**Calculated density and mean nearest-neighbour distance of crystals of three elements**

The table lists the density and mean nearest-neighbour distance of 18 crystals of three elements, calculated with PW91 in VASP 6.6.1. The mean atomic mass column derives from the formula of each crystal, not from the calculations.

<table>
<tr><th>crystal</th><th>structure</th><th>density (g/cm³)</th><th>mean atomic mass (u)</th><th>mean nearest-neighbour distance (Å)</th></tr>
<tr><td>ScAgC2</td><td>P4/nmm</td><td>5.6</td><td>44</td><td>1.81</td></tr>
<tr><td>TaSbO5</td><td>Pm</td><td>6.4</td><td>55</td><td>1.94</td></tr>
<tr><td>Sr2OsH6</td><td>Fm-3m</td><td>5.5</td><td>41</td><td>1.95</td></tr>
<tr><td>Ga3InO6</td><td>R3</td><td>6.5</td><td>42</td><td>1.98</td></tr>
<tr><td>MgGa2O4</td><td>spinel</td><td>5.0</td><td>33</td><td>2.00</td></tr>
<tr><td>MgIn2O4</td><td>spinel</td><td>5.7</td><td>45</td><td>2.09</td></tr>
<tr><td>LiRhO2</td><td>R-3m</td><td>6.1</td><td>35</td><td>2.11</td></tr>
<tr><td>TiMoC2</td><td>P3m1</td><td>6.5</td><td>42</td><td>2.18</td></tr>
<tr><td>Co3NiSi8</td><td>R-3m</td><td>4.9</td><td>38</td><td>2.31</td></tr>
<tr><td>Al2AsP</td><td>P-4m2</td><td>3.0</td><td>40</td><td>2.42</td></tr>
<tr><td>Si3Ge3Sn2</td><td>Cm</td><td>4.4</td><td>67</td><td>2.47</td></tr>
<tr><td>ZrRuSi2</td><td>Pmc2_1</td><td>6.4</td><td>62</td><td>2.51</td></tr>
<tr><td>Al4CuRu</td><td>P4/nmm</td><td>4.5</td><td>45</td><td>2.52</td></tr>
<tr><td>KLiO</td><td>half-Heusler</td><td>2.1</td><td>21</td><td>2.53</td></tr>
<tr><td>ZrPtSi2</td><td>Pmc2_1</td><td>8.4</td><td>86</td><td>2.57</td></tr>
<tr><td>Cu2AuSn3</td><td>P-3m1</td><td>9.0</td><td>113</td><td>2.68</td></tr>
<tr><td>WBiSb</td><td>Pmn2_1</td><td>11.1</td><td>172</td><td>2.74</td></tr>
<tr><td>ZrPdSn</td><td>half-Heusler</td><td>8.0</td><td>105</td><td>2.77</td></tr>
</table>

The density ranges from 2.1 g/cm³ for KLiO to 11.1 g/cm³ for WBiSb. Ranking the crystals by mean atomic mass and by density gives broadly similar orders, with a higher mean atomic mass usually meaning a higher density.

Si3Ge3Sn2 departs from this tendency: its mean atomic mass is higher than that of LiRhO2 (67 u against 35 u), yet its density is lower (4.4 g/cm³ against 6.1 g/cm³). Si3Ge3Sn2 is less dense than LiRhO2 even though its atoms are heavier on average. They occupy more space (25.31 Å³ per atom against 9.68 Å³), and that explains the result. Volumes from PW91 tend to come out slightly above measured values, which makes the densities slightly too low.